Take 9 crystals that contain indium. Their volume per atom and density were worked out with PW91 in Quantum ESPRESSO 7.5, and that is what the table shows. Unlike the other columns, the mean atomic mass follows from the formula alone.

| crystal | structure | volume per atom (Å³) | mean atomic mass (u) | density (g/cm³) |
|---|---|---|---|---|
| Na2InCuP2 | P-4m2 | 20.3 | 47.72 | 3.908 |
| AlInAsP | Pmm2 | 24.8 | 61.92 | 4.146 |
| Na2InAgP2 | P-4m2 | 21.9 | 55.10 | 4.185 |
| BaIn2Si2 | P4mm | 32.4 | 84.63 | 4.343 |
| GaInSb2 | P3m1 | 33.1 | 107.02 | 5.373 |
| Ti2InC | P6_3/mmc | 15.2 | 55.64 | 6.087 |
| In2O3 | R-3c | 13.1 | 55.53 | 7.033 |
| TiIn | P4/mmm | 19.2 | 81.34 | 7.037 |
| LaIn3 | Cu3Au type | 27.6 | 120.84 | 7.277 |

Of all the crystals here, the volume per atom is largest for GaInSb2 (33.1 Å³) and smallest for In2O3 (13.1 Å³). The volume per atom and the mean atomic mass go the same way on the whole, in that the larger the one, the higher the other, as a rule rather than without fail. Compare Na2InCuP2 with Ti2InC. The volume per atom is larger for Na2InCuP2 (20.3 Å³ against 15.2 Å³), but the mean atomic mass of Na2InCuP2 is lower (47.72 u against 55.64 u). Another exception shows up when you put Na2InAgP2 next to TiIn. The volume per atom of Na2InAgP2 is larger, 21.9 Å³ to 19.2 Å³, while its mean atomic mass is lower, 55.10 u to 81.34 u.